Computed band gap and mean nearest-neighbour distance for crystals of space group Cm

The table below lists the band gap and mean nearest-neighbour distance of 12 crystals of space group Cm. I calculated all values with LDA in CP2K.

```
crystal,band gap (eV),mean nearest-neighbour distance (Å)
Cd4Te3Se,0.369,2.7081
BiSbSe3,0.000,2.7049
Bi2Sb2Se3S3,0.219,2.6285
SiTe3S,0.000,2.5766
Mo3Se5S,0.727,2.4535
AlGa4InAs6,0.471,2.4440
GeAs2Te2S2,0.000,2.4363
Si2Sn,0.317,2.4031
Al5GaAs2P4,1.495,2.3630
SiGe,0.450,2.3546
Al5BP6,1.115,2.1839
In2SiGeO7,2.537,1.7441
```

The mean nearest-neighbour distance is largest for Cd4Te3Se, with 2.7081 Å, and smallest for In2SiGeO7, with 1.7441 Å. In most cases, the crystal with the larger mean nearest-neighbour distance has the smaller band gap. Not every pair follows this. For Cd4Te3Se the mean nearest-neighbour distance is 2.7081 Å and for GeAs2Te2S2 it is 2.4363 Å, so Cd4Te3Se has the larger mean nearest-neighbour distance, yet the band gap of Cd4Te3Se, 0.369 eV, is larger than that of GeAs2Te2S2, 0.000 eV. Comparing Mo3Se5S with Si2Sn gives another exception: although Mo3Se5S has the larger mean nearest-neighbour distance, 2.4535 Å against 2.4031 Å, its band gap (0.727 eV) is larger than that of Si2Sn (0.317 eV).